# Results for point defects in crystals that contain phosphorus: change in volume per atom and maximum gap near the Fermi level

Below, the change in volume per atom and maximum gap near the Fermi level are listed for 17 point defects in crystals that contain phosphorus. These values were obtained from calculations with r2SCAN in GPAW.

```
crystal	crystal structure	defect	change in volume (%)	max. gap near the Fermi level (eV)
Al5InP6	P3m1	16.7% C	-7.44	1.14
In5As4P	Cm	20% Zn	-5.14	0.56
Y2CdP2Br2	R3m	25% Se	-2.53	0.62
Al4AsP3	Pm	25% Zn	-0.87	1.81
AlIn2SbP2	I-4m2	Ge-doped, cell of 30 atoms	-0.43	0.53
In4As3P	Cm	8.33% Si	-0.17	0.28
AlP	zinc blende	Se-doped, cell of 54 atoms	0.16	1.95
Al2In2AsP3	Pm	Se-doped, cell of 32 atoms	0.45	1.46
In5AsP4	R3m	Ge-doped, cell of 30 atoms	0.72	0.50
Al2BP3	P3m1	8.33% Se	0.82	1.13
CdP2	I4_122	Ge-doped, cell of 24 atoms	0.97	0.86
Al3As2P	Cm	Cd-doped, cell of 36 atoms	1.11	1.77
Al4As3P	Pmm2	Sb-doped, cell of 32 atoms	1.58	1.59
GaP	zinc blende	12.5% Ge	1.58	1.35
CdGeP2	I-42d	Se-doped, cell of 32 atoms	1.72	0.67
B3AsP2	Pmm2	Ge-doped, cell of 24 atoms	4.77	0.99
Na3P	P6_3/mmc	Te-doped, cell of 24 atoms	6.13	0.71
```

Of all crystals listed, Se-doped AlP has the largest maximum gap near the Fermi level, at 1.95 eV, and In4As3P with 8.33% Si the smallest, at 0.28 eV. In this table, the change in volume per atom does not follow the maximum gap near the Fermi level in any clear way.